### Minimum direct gap and electron affinity for a set of films with (100) faces

Using SIESTA 5.4.2 and LDA, we calculated the minimum direct gap and electron affinity of 10 films with (100) faces, and the table that follows lists them for each crystal. The crystal structures used here had been relaxed beforehand with r2SCAN.

| crystal | crystal structure | film | minimum direct gap (eV) | electron affinity (eV) |
|---|---|---|---|---|
| Ba2Sr2P2O(100) | I4/mmm | 9.6 Å | 1.17 | 0.6 |
| Sr4MgZnN4(100) | Cmmm | 5.4 Å | 0.28 | 2.3 |
| CsAg3S2(100) | C2/m | 7.3 Å | 0.96 | 3.3 |
| ZnSiN2(100) | Pna2_1 | 13.1 Å | 2.23 | 3.4 |
| Sr2HfSnO6(100) | I4/m | 8.5 Å | 2.43 | 3.6 |
| SiC(100) | C2/m | 19.9 Å | 0.92 | 3.7 |
| SiO2(100) | rutile | 10.5 Å | 4.65 | 4.1 |
| Al2Ga3Sb4As(100) | Imm2 | 8.6 Å | 0.54 | 4.2 |
| Al2GaInN4(100) | I-4 | 9.0 Å | 0.69 | 4.5 |
| Ga3Sb2P(100) | Imm2 | 6.2 Å | 0.60 | 4.8 |

For this set of crystals, the electron affinity neither rises nor falls in any recognisable way with the minimum direct gap. The minimum direct gap is largest for SiO2(100), at 4.65 eV, and smallest for Sr4MgZnN4(100), at 0.28 eV.